Distance to the site's neighbours and density of states near the Fermi level for point defects in crystals that contain nickel

The distance to the site's neighbours and density of states near the Fermi level of 9 point defects in crystals that contain nickel in this table come from PBEsol calculations in VASP.

| crystal | crystal structure | defect | mean distance to neighbours (Å) | DOS within 0.4 eV of the Fermi level (states/eV per atom) |
|---|---|---|---|---|
| Al4CoNiPt2 | Amm2 | 25% Cu, +1.5% biaxial strain in the (001) plane | 2.74 | 0.45 |
| NiMo | P4/mmm | 25% W, +1.6% biaxial strain in the (001) plane | 2.63 | 0.98 |
| CoNi3Si8 | Pmmm | Pt-doped, cell of 24 atoms | 2.46 | 0.19 |
| Mn6Ni16Ge7 | Fm-3m | Pb-doped, cell of 29 atoms | 2.45 | 0.67 |
| NiSi | Pmmn | 6.25% Al | 2.41 | 0.25 |
| BaNiS2 | P4/nmm | 12.5% Al | 2.35 | 0.50 |
| NiS2 | Pa-3 | Co-doped, cell of 24 atoms | 2.27 | 0.71 |
| Co2NiS4 | spinel | 12.5% P | 2.23 | 0.56 |
| MgNi3C | Pm-3m | S-doped, cell of 40 atoms | 2.09 | 0.59 |

Sorting by the distance to the site's neighbours leaves the density of states near the Fermi level without a clear pattern. The density of states near the Fermi level is highest for NiMo with 25% W, at 0.98 states/eV per atom, and lowest for Pt-doped CoNi3Si8, at 0.19 states/eV per atom. For Pt-doped CoNi3Si8 and Pb-doped Mn6Ni16Ge7 the distance to the site's neighbours is close, 2.46 Å and 2.45 Å, while the density of states near the Fermi level is clearly apart, 0.19 states/eV per atom and 0.67 states/eV per atom. Averaged over the 3 crystals that contain cobalt, the density of states near the Fermi level is 0.40 states/eV per atom. The remaining crystals average 0.62 states/eV per atom.